## Point defects in crystals that contain germanium compared by distance to the site's neighbours and change in volume per atom

I run PET-OMat-S calculations in UPET for 10 point defects in crystals that contain germanium, and the table shows the resulting distance to the site's neighbours and change in volume per atom.

| crystal | crystal structure | defect | mean distance to neighbours (Å) | change in volume (%) |
|---|---|---|---|---|
| Si2Ge3Sn5 | R3m | 6.67% Al | 2.55 | -1.72 |
| Ni3PtSiGe | P3m1 | 16.7% Pd | 2.57 | -0.53 |
| SiGe5Sn2 | P3m1 | 5% Ga | 2.55 | -0.27 |
| ScZrGa2Ge2 | Amm2 | Hf-doped, cell of 36 atoms | 2.99 | -0.11 |
| CoNiGe2 | Pmc2_1 | 12.5% Fe, +2% biaxial strain in the (100) plane | 2.58 | -0.11 |
| Si5GeSn4 | R3m | 6.67% P | 2.55 | -0.02 |
| Si3Ge2C | Cm | 12.5% As | 2.41 | 0.14 |
| SiGeN2O | Cc | 25% Al | 1.83 | 0.59 |
| HfTi2GeO8 | P2/m | N-doped, cell of 24 atoms | 2.01 | 0.65 |
| Mn6Ni16Ge7 | Fm-3m | Pb-doped, cell of 29 atoms | 2.50 | 3.92 |

SiGeN2O with 25% Al has the smallest distance to the site's neighbours, 1.83 Å, and Hf-doped ScZrGa2Ge2 the largest, 2.99 Å. The distance to the site's neighbours and the change in volume per atom mostly run against each other. A larger distance to the site's neighbours usually comes with a smaller change in volume per atom. Hf-doped ScZrGa2Ge2 and Si2Ge3Sn5 with 6.67% Al go against this: Hf-doped ScZrGa2Ge2 has the larger distance to the site's neighbours (2.99 Å against 2.55 Å), yet its change in volume per atom is larger, -0.11 % against -1.72 %.